Calculations with PET-OMat-S in UPET 0.3.1 gave the maximum zone-centre phonon frequency without LO shift, minimum optical phonon frequency and mean nearest-neighbour distance of 11 crystals that contain niobium. The table below shows the results.

```
crystal,"max. phonon at Γ, no LO shift (cm⁻¹)",min. optical phonon at Γ (cm⁻¹),mean nearest-neighbour distance (Å)
Ta2NbAsO10 (Pm),906.7,-75.6,1.87
NbCrMo2N4 (P2/m),622.8,-101.7,2.14
Ta2Nb2WSi5 (R-3m),382.2,64.2,2.56
NaNbCrS4 (P2/m),372.8,-86.0,2.49
Nb3AlCu2 (P4/mmm),310.8,89.4,2.78
TaNbMo2 (Pmmm),246.2,146.8,2.77
NbBC2 (P3m1),726.2,-250.2,1.84
TaNbGa2N4 (P-6m2),674.4,93.3,2.15
NbCo2Ni (Pmm2),254.9,123.0,2.46
TaNb5N6 (R3),650.8,-57.0,2.00
TaNb2 (cubic Laves),356.8,107.7,2.87
```

TaNbMo2 has the highest minimum optical phonon frequency in the table (146.8 cm⁻¹). The lowest belongs to NbBC2 (−250.2 cm⁻¹). Most crystals with a higher minimum optical phonon frequency show a lower maximum zone-centre phonon frequency without LO shift. Compare TaNbGa2N4 and NaNbCrS4. The minimum optical phonon frequency is 93.3 cm⁻¹ for TaNbGa2N4 and −86.0 cm⁻¹ for NaNbCrS4. The maximum zone-centre phonon frequency without LO shift is 674.4 cm⁻¹ for TaNbGa2N4 and 372.8 cm⁻¹ for NaNbCrS4. So TaNbGa2N4 has the higher minimum optical phonon frequency but the higher maximum zone-centre phonon frequency without LO shift. An imaginary phonon frequency appears in the table as a negative value. Where one occurs, the structure is not stable in its present form.